The table lists the volume per atom and density of 10 crystals of space group Cm, as calculated with GFN1-xTB in tblite. Mean atomic masses are taken from the chemical formula and are not results of the calculations.

```
crystal       volume per atom (Å³)  mean atomic mass (u)  density (g/cm³)
Al5GaSbAs3P2                 22.30                 51.09             3.80
Ga5InAs6                     24.17                 76.08             5.23
Ga7InAs3P5                   23.17                 61.41             4.40
Si3Ge8Sn3                    25.23                 72.96             4.80
Al3GaP4                      21.67                 34.32             2.63
B5SbP6                       14.10                 30.14             3.55
TaSi5Ge3C3                   15.94                 47.94             4.99
Si2Ge5Sn                     24.45                 67.25             4.57
AlGa7As8                     23.78                 69.65             4.86
Al6As3P2N                    19.77                 38.55             3.24
```

The mean atomic mass mostly increases along with the density. TaSi5Ge3C3 does not follow this tendency. Compared with Si2Ge5Sn, it has the higher density (4.99 g/cm³ against 4.57 g/cm³), but the lower mean atomic mass (47.94 u against 67.25 u). The atoms of Si2Ge5Sn occupy more volume than those of TaSi5Ge3C3 (24.45 Å³ against 15.94 Å³). This is why Si2Ge5Sn is the less dense crystal, even though its atoms are heavier.